Calculated minimum direct gaps of crystals of two elements

For 9 crystals of two elements, the minimum direct gaps were calculated with PBE, using FLEUR. The values are collected below. Before these calculations, the structures had been relaxed with PBE+D3(BJ). The mean atomic mass is read off the formula, so it does not depend on the calculations.

```
crystal            mean atomic mass (u)  minimum direct gap (eV)
AuBr (I4_1/amd)                  138.44                    1.738
MoS2 (R3m)                        53.36                    1.780
WS2 (R3m)                         82.65                    1.928
BaCl2 (Pnma)                      69.41                    5.047
TiS3 (P2_1/m)                     36.01                    0.317
CdCl2 (CdI2 type)                 61.10                    3.610
GaTe (P-6m2)                      98.66                    0.472
CdI2 (P-3m1)                     122.07                    2.306
Sc2Te3 (R-3m)                     94.54                    0.961
```

There is no clear connection here between the minimum direct gap and the mean atomic mass. The minimum direct gap is largest for BaCl2 (5.047 eV) and smallest for TiS3 (0.317 eV).